For 15 crystals that contain arsenic, the formation energy, elastic constant C11 and elastic constant C12 were calculated with MACE-MPA-0, using MACE. The values are given in the table below.

| crystal | structure | formation energy (eV/atom) | C11 (GPa) | C12 (GPa) |
|---|---|---|---|---|
| BaNaCeAsO6 | F-43m | -2.4578 | 243.8 | 73.50 |
| Ba2ZrHfAs4 | P4mm | -0.9739 | 36.4 | 95.21 |
| LiGa3As2Se2 | P-4m2 | -0.6248 | 92.6 | 15.35 |
| BaFeCoAs2 | I-4m2 | -0.5803 | 143.1 | 48.76 |
| EuGaRu2As | I4mm | -0.5606 | 148.5 | 67.78 |
| Al3Ga2AsP4 | R3m | -0.5283 | 153.0 | 61.87 |
| Ca3ZrAs2C | P-6m2 | -0.5044 | 45.8 | 69.17 |
| Al2Ga6As7P | P3m1 | -0.3926 | 119.7 | 55.11 |
| Al2GaIn4As7 | R3m | -0.2968 | 94.6 | 40.10 |
| PtGeAs | half-Heusler | -0.2797 | 165.7 | 97.57 |
| Cd2AsI | R-3m | -0.2630 | 59.7 | 33.46 |
| TiNbAsC | P4/mmm | -0.2195 | 315.4 | 208.88 |
| Ga2In2Sb3As | R3m | -0.1588 | 79.2 | 30.73 |
| CdCoAs | P4/nmm | -0.0833 | 144.3 | 69.71 |
| Al4Bi2SbAs | P-4m2 | -0.0791 | 78.0 | 28.77 |

The values of the formation energy and of the elastic constant C12 show no evident relation to each other in this table. The lowest formation energy is obtained for BaNaCeAsO6, with -2.4578 eV/atom, and the highest for Al4Bi2SbAs, with -0.0791 eV/atom. Averaged over the 3 crystals that contain barium, the formation energy is -1.3373 eV/atom, and averaged over the others, -0.3326 eV/atom.